## Calculated change in volume per atom, substitution energy and distance to the site's neighbours for point defects in crystals that contain chlorine

For each of 17 point defects in crystals that contain chlorine, the change in volume per atom, substitution energy and distance to the site's neighbours were calculated with PBE, using VASP, and are entered in the table.

```
crystal     crystal structure                                                                defect  change in volume (%)  substitution energy (eV)  mean distance to neighbours (Å)
Cu3TeS3Cl                 R3m  Se-doped, +0.8% biaxial strain in the (0001) plane, cell of 32 atoms                  -0.2                       1.4                           2.3857
Cs2AgBiCl6              Fm-3m                                            Si-doped, cell of 40 atoms                  -2.2                       1.4                           2.2864
Cs2HfCl6                Fm-3m                                            Se-doped, cell of 36 atoms                   0.8                       3.1                           2.6481
CsMgCl3              P6_3/mmc                                            Ba-doped, cell of 30 atoms                   0.1                       1.8                           3.7388
K2WCl6                  Fm-3m                                            Tl-doped, cell of 36 atoms                   0.3                       1.9                           3.5429
CuCl              zinc blende                                            Br-doped, cell of 32 atoms                   1.0                       0.2                           2.4683
CsCl                CsCl type                                            Br-doped, cell of 32 atoms                   0.9                       0.3                           3.7015
LuBi2ClO4              P4/mmm                                            Br-doped, cell of 32 atoms                   1.0                       0.3                           3.6451
K6BrCl5                  P2/m                                            Rb-doped, cell of 24 atoms                   1.3                       0.0                           3.3048
SrCl2                fluorite                                             S-doped, cell of 24 atoms                   0.3                       3.4                           3.0644
Zr2HCl                  P-4m2                                            Hf-doped, cell of 32 atoms                  -0.2                       0.3                           1.9784
Cs2SnCl6                Fm-3m                                            Rb-doped, cell of 36 atoms                  -1.0                       0.2                           3.7539
Mg2SnPCl3              P4/mmm                                            Al-doped, cell of 28 atoms                  -3.8                      -0.9                           2.5500
Ag3BrCl2                 Immm                                            Mg-doped, cell of 30 atoms                   1.4                      -2.0                           2.6267
AgCl                rock salt                                             I-doped, cell of 32 atoms                   2.1                       0.4                           2.9287
Ca3PCl3                 Pm-3m                                            Ge-doped, cell of 28 atoms                   1.6                       2.8                           2.9227
LiCl                 wurtzite                                            Br-doped, cell of 36 atoms                   1.2                       0.5                           2.5186
```

Sorting by change in volume per atom does not put the distance to the site's neighbours in any recognisable order. Rb-doped Cs2SnCl6 has the largest distance to the site's neighbours, at 3.7539 Å. Hf-doped Zr2HCl has the smallest, at 1.9784 Å. Note on defects: neutral, and energies for atoms swapped with the pure elements.